### Calculated mean nearest-neighbour distance, estimated Vickers hardness and transverse speed of sound of crystals of four elements

We calculate the mean nearest-neighbour distance, estimated Vickers hardness and transverse speed of sound of 6 crystals of four elements with PET-MAD-S 1.6, using UPET, and collect the results in the table below. Calculations of this kind leave open whether each crystal can actually be made, and some of the crystals exist only on paper.

| crystal | structure | mean nearest-neighbour distance (Å) | estimated Vickers hardness (GPa) | transverse speed of sound (km/s) |
|---|---|---|---|---|
| AlGa2As2P | P1 | 2.41 | 6.42 | 3.12 |
| Al2Ga2P3N | Cm | 2.12 | 9.36 | 4.17 |
| Al2GaBSb4 | Cm | 2.48 | 5.54 | 2.73 |
| Al3Ga2AsP4 | Cm | 2.37 | 7.04 | 3.74 |
| AlGa2P2N | Cm | 2.08 | 9.69 | 4.01 |
| Al3SbAsP | Imm2 | 2.47 | 5.56 | 3.22 |

The mean nearest-neighbour distance spans from 2.08 Å for AlGa2P2N to 2.48 Å for Al2GaBSb4. Without a single exception, the ranking by estimated Vickers hardness inverts the ranking by mean nearest-neighbour distance.